Calculated net spin moments per atom of crystals that contain iron

The table lists the net spin moments per atom of 6 crystals that contain iron, calculated with PBE in GPAW 26.7.0. Mean atomic masses are taken from the chemical formula, not calculated.

```
crystal,structure,net moment per atom (μB),mean atomic mass (u)
Fe3CoNiPd,P4mm,1.883,65
FeCu,I4_1/amd,1.227,60
MnFeB2,Pmn2_1,0.796,33
BaHfFe2O6,R3,0.000,52
FeGe2,I4/mcm,0.000,67
HfFe2PbO6,R3,0.000,59
```

The mean atomic mass does not follow the net spin moment per atom in any clear way.